This table covers 9 crystals that contain silver. Its columns hold the transverse speed of sound and elastic constant C33, which we obtain from PET-OMat-S calculations in UPET.

```
crystal     structure  transverse speed of sound (km/s)  C33 (GPa)
LaNiAg          P-62m                              1.70     106.71
Li2AgN         P4/mmm                              2.54     193.85
CuAgSnBi         P3m1                              1.25      73.13
ZnAg2GeTe4        I-4                              1.63      49.20
NiAgRu2        P4/mmm                              2.54     247.83
Ni3Ag4Ir          R3m                              2.09     218.10
CoCu2Ag        P4/mmm                              2.21     152.21
In2AgSn        P4/mmm                              1.04      72.94
SrAg2S2         P-3m1                              2.03      87.26
```

The elastic constant C33 and the transverse speed of sound mostly go up together in this table. The tendency fails for LaNiAg against SrAg2S2: the elastic constant C33 of LaNiAg is higher (106.71 GPa versus 87.26 GPa), and still its transverse speed of sound is lower (1.70 km/s versus 2.03 km/s). If we take the 3 crystals that contain nickel, their elastic constant C33 averages 190.88 GPa. The rest average 104.77 GPa.